## Minimum optical phonon frequency, maximum zone-centre phonon frequency without LO shift, volume per atom and lattice parameter c of crystals of the NiAs type

For 8 crystals of the NiAs type we have calculated the minimum optical phonon frequency, maximum zone-centre phonon frequency without LO shift, volume per atom and lattice parameter c with PET-OMat-S, using UPET, and the results are collected in the following table.

| crystal | min. optical phonon at Γ (cm⁻¹) | max. phonon at Γ, no LO shift (cm⁻¹) | volume per atom (Å³) | c (Å) |
|---|---|---|---|---|
| NiAs | 123.56 | 271.75 | 14.370 | 5.0864 |
| CuS | 97.43 | 252.25 | 14.694 | 5.3241 |
| RhSn | 135.88 | 189.49 | 19.613 | 5.7244 |
| RhBi | 95.36 | 179.33 | 21.570 | 5.7382 |
| AlP | 164.79 | 396.06 | 16.168 | 5.8510 |
| AlAs | 140.11 | 325.28 | 18.712 | 6.1247 |
| GaAs | 80.79 | 155.43 | 19.684 | 6.5975 |
| InAs | 62.88 | 131.87 | 24.117 | 6.9836 |

Of all the crystals in the table, InAs has the largest lattice parameter c, 6.9836 Å, and NiAs the smallest, 5.0864 Å. A larger volume per atom mostly goes together with a larger lattice parameter c in this table, although some crystals depart from this. The tendency does not hold for RhSn and AlP. Here the crystal with the larger volume per atom, RhSn (19.613 Å³ against 16.168 Å³), has the smaller lattice parameter c: 5.7244 Å against 5.8510 Å. Along the series AlAs 6.1247 Å, GaAs 6.5975 Å, InAs 6.9836 Å, in which a single element moves down its group, the lattice parameter c goes up with every step. If we separate the 4 crystals that contain arsenic from the rest, the mean lattice parameter c is 6.1981 Å in the first group and 5.6594 Å in the second.